## Results for crystals that contain tantalum: densities of states near the Fermi level

The table lists the densities of states near the Fermi level of 7 crystals that contain tantalum, calculated with rMS-RPBEl in VASP 6.6.1. The calculations use geometries relaxed earlier with r2SCAN. The column for mean atomic mass is derived from the formula of each crystal and involves no calculation.

```
crystal            DOS within 0.2 eV of the Fermi level (states/eV per atom)  mean atomic mass (u)
TaW2Si6 (Fmmm)                                                          0.26                    80
Ta4NbC4 (I4/m)                                                          0.33                    96
TaW2CN2 (Amm2)                                                          0.34                    98
Hf2TaSi2 (P4/mbm)                                                       0.37                   119
Ta2Nb2VC5 (R3m)                                                         0.38                    66
TaNb2CN2 (Amm2)                                                         0.45                    68
Ta8Au (I4/mmm)                                                          0.74                   183
```

The data give no clear connection between mean atomic mass and density of states near the Fermi level. The largest and smallest values of density of states near the Fermi level are found for Ta8Au (0.74 states/eV per atom) and TaW2Si6 (0.26 states/eV per atom) respectively.